Band gaps of crystals that contain oxygen

For 6 crystals that contain oxygen, the band gaps given below were calculated with revTPSS, using VASP. Before these calculations, the structures had been relaxed with PBE. The mean atomic mass is not a result of the calculations. It follows from the chemical formula.

```
crystal    structure  band gap (eV)  mean atomic mass (u)
Al2O3           C2/m           4.48                    20
TiO2            C2/m           2.83                    27
In2Si2O7        C2/m           2.81                    36
Zn3GaInO6        R3m           0.93                    43
In2O3           Pbcn           0.75                    56
Ba2RuPbO6       C2/m           0.00                    68
```

Sorted by band gap, the crystals fall in exactly the reverse order of that by mean atomic mass. The band gap ranges from 0.00 eV for Ba2RuPbO6 to 4.48 eV for Al2O3.